## Films that contain tantalum: density of states near the Fermi level and mean nearest-neighbour distance

We used GPAW 26.7.0 with PBE to calculate the density of states near the Fermi level and mean nearest-neighbour distance of 14 films that contain tantalum. The table shows what came out.

```
crystal          crystal structure                     film  DOS within 0.2 eV of the Fermi level (states/eV per atom)  mean nearest-neighbour distance (Å)
TaW(010)                         –  12 Å, Ta at the surface                                                       0.84                                 2.76
TiTaAl3Ag(010)                Amm2                    8.0 Å                                                       0.58                                 2.75
TaAl12(001)                   Im-3                   11.5 Å                                                       0.42                                 2.74
HfTaNbGe6(001)                   –  14 Å, Hf at the surface                                                       0.52                                 2.69
Ta2Ga3(100)                   P4/m                   22.4 Å                                                       0.51                                 2.69
Ti2TaSi3(010)                    –  13 Å, Ta at the surface                                                       0.69                                 2.63
TaV(100)                      Cmmm                    6.4 Å                                                       1.60                                 2.62
TaWSi2Ge2(100)                C2/m                    8.2 Å                                                       0.69                                 2.61
TiTaSi4(001)                     –   9 Å, Ta at the surface                                                       0.67                                 2.56
Ta2V3Si(10-10)            P6_3/mmc                   12.8 Å                                                       1.14                                 2.55
TaNbV3(110)                      –   8 Å, Nb at the surface                                                       1.36                                 2.54
TaNbC2(110)                 P4/mmm                   11.2 Å                                                       0.36                                 2.18
Ta2NbC3(110)                I4/mmm                    4.5 Å                                                       0.39                                 2.15
Ta4V3Mo2C9(001)                  –  14 Å, Mo at the surface                                                       0.50                                 2.12
```

In this table we could not see any clear relation between the mean nearest-neighbour distance and the density of states near the Fermi level. We split the table into the 4 crystals that contain vanadium and the others. The mean density of states near the Fermi level is 1.15 states/eV per atom for the first group and 0.57 states/eV per atom for the second.